### Calculated band gaps of crystals that contain barium

Calculations with optB88-vdW in CP2K gave the band gaps of 13 crystals that contain barium. These values are collected in the table. Before these calculations, the structures had been relaxed with r2SCAN. Mean atomic mass depends only on the formula. It is not a result of the calculations. Some of these crystals exist only on paper. Calculations of this kind do not show which can be made.

\begin{tabular}{lrr}
\hline
crystal & band gap (eV) & mean atomic mass (u) \\
\hline
BaPb3 (R-3m) & 0.000 & 189.7 \\
BaPt4Si4 (I4/m) & 0.000 & 114.4 \\
BaAgAs (P6\_3/mmc) & 0.000 & 106.7 \\
BaCu2As2 (I4/mmm) & 0.000 & 82.9 \\
Ba2S3 (I4\_1md) & 1.498 & 74.2 \\
Ba2ZnN2 (I4/mmm) & 0.498 & 73.6 \\
Ba2CaN2 (I4/mmm) & 0.000 & 68.6 \\
Ba3SrTa2O9 (P6\_3/mmc) & 3.927 & 67.0 \\
BaGa2H2 (P-3m1) & 0.000 & 55.8 \\
Ba2ZrTiO6 (P4/mmm) & 2.208 & 51.0 \\
Ba3ZrTi2O9 (Cmmm) & 2.089 & 49.5 \\
BaTiO3 (cubic perovskite) & 1.726 & 46.6 \\
BaSr2Ti3O9 (P4/mmm) & 1.779 & 40.0 \\
\hline
\end{tabular}

The mean band gap is 2.346 eV for the 5 crystals that contain oxygen. It is 0.249 eV for the remaining ones. The mean atomic mass tends to fall as the band gap rises. It is mostly lower where the band gap is larger. Check Ba2S3 and BaGa2H2 for yourself. Ba2S3 has the larger band gap (1.498 eV, against 0.000 eV for BaGa2H2), yet its mean atomic mass (74.2 u) is higher than that of BaGa2H2 (55.8 u).